Calculated minimum direct gap, effective electron mass and mean nearest-neighbour distance of crystals of two elements

For 11 crystals of two elements, the minimum direct gap, effective electron mass and mean nearest-neighbour distance were calculated with LDA, using CP2K 2026.2. The results are given in the table below.

```
crystal,minimum direct gap (eV),electron mass (mₑ),mean nearest-neighbour distance (Å)
InF (rock salt),0.5,0.111,2.6704
Si5Sn (Imm2),0.6,0.257,2.3624
Sn3N4 (P6_3/m),0.6,0.137,1.9987
GaSe (P6_3mc),0.8,0.099,2.4278
CdS (P6_3mc),0.9,0.097,2.5118
TlF (rock salt),1.6,0.232,2.7170
Bi2O3 (Fd-3m),2.3,0.527,2.1360
Ge3N4 (I-43d),2.4,0.254,1.8246
Y2O3 (P2_1/m),2.6,0.952,2.2212
SiO2 (P6_222),7.1,0.826,1.6027
CaF2 (fluorite),7.5,0.544,2.3241
```

The largest minimum direct gap in the table belongs to CaF2 (7.5 eV), and the smallest belongs to InF (0.5 eV). In most cases, a larger effective electron mass goes together with a larger minimum direct gap. Compare Si5Sn and CdS: the effective electron mass is larger for Si5Sn (0.257 mₑ as opposed to 0.097 mₑ), yet the minimum direct gap of Si5Sn is smaller, at 0.6 eV against 0.9 eV.